The table lists the distance to the site's neighbours and density of states near the Fermi level of 6 point defects in crystals that contain molybdenum, calculated with PBEsol in Quantum ESPRESSO.

```
crystal   crystal structure                      defect  mean distance to neighbours (Å)  DOS within 0.4 eV of the Fermi level (states/eV per atom)
MoN                P6_3/mmc                       25% O                             2.27                                                      0.569
NiMoP                 P-62m                    16.7% As                             2.29                                                      0.668
NbMoSe4                   –               25% Ga, sheet                             2.61                                                      0.476
Ta2W3Mo2               Fmm2                    8.33% Nb                             2.74                                                      0.536
W2Mo                 I4/mmm  Ta-doped, cell of 27 atoms                             2.74                                                      0.539
Al10WMo                P312  Zn-doped, cell of 36 atoms                             2.77                                                      0.207
```

Crystals with a higher density of states near the Fermi level mostly had a smaller distance to the site's neighbours. Ta-doped W2Mo was an exception when compared with NbMoSe4 with 25% Ga. Its density of states near the Fermi level was higher, 0.539 states/eV per atom against 0.476 states/eV per atom, and yet its distance to the site's neighbours was larger, 2.74 Å against 2.61 Å. Of the entries, 3 contain tungsten. Their mean distance to the site's neighbours was 2.75 Å, compared with 2.39 Å for the others.